Calculations with MACE-MPA-0 in MACE supplied the density, lattice parameter c and volume per atom for the 14 crystals of space group Pmc2_1 that contain nitrogen listed here. The column for mean atomic mass stands apart from the others, since it is obtained from the formula alone.

```
crystal  density (g/cm³)  c (Å)  volume per atom (Å³)  mean atomic mass (u)
AlCoNO             4.205  4.994                11.443                    29
CaAlNO             2.967  5.174                13.580                    24
ScBN2              3.530  4.502                 9.853                    21
Al2PN              2.755  5.650                14.909                    25
Zn3WN4             7.014  5.448                12.903                    55
AlBPN              2.866  4.919                11.988                    21
InBPN              4.901  5.134                14.452                    43
ZnAlNO             4.476  5.155                11.349                    31
AlCdNO             5.379  5.284                13.074                    42
InAlN2             5.411  5.428                13.028                    42
Ga3AlN4            5.301  5.208                11.441                    37
GaBPN              4.321  5.066                12.058                    31
SrTaNO2            7.694  5.816                13.579                    63
MgAlNO             2.975  4.931                11.344                    20
```

Crystals with a larger lattice parameter c tend, on the whole, to have a higher mean atomic mass as well. The trend fails for Al2PN against InBPN: Al2PN leads in lattice parameter c (5.650 Å against 5.134 Å), but its mean atomic mass is lower (25 u against 43 u). A mean lattice parameter c of 4.905 Å is found for the 4 entries that contain boron, compared with 5.309 Å for the rest. The sequence AlBPN 4.919 Å, GaBPN 5.066 Å, InBPN 5.134 Å exchanges one element for the next one down its group, and the lattice parameter c increases steadily along the way. Among these crystals, SrTaNO2 has the largest lattice parameter c, at 5.816 Å, and ScBN2 the smallest, at 4.502 Å.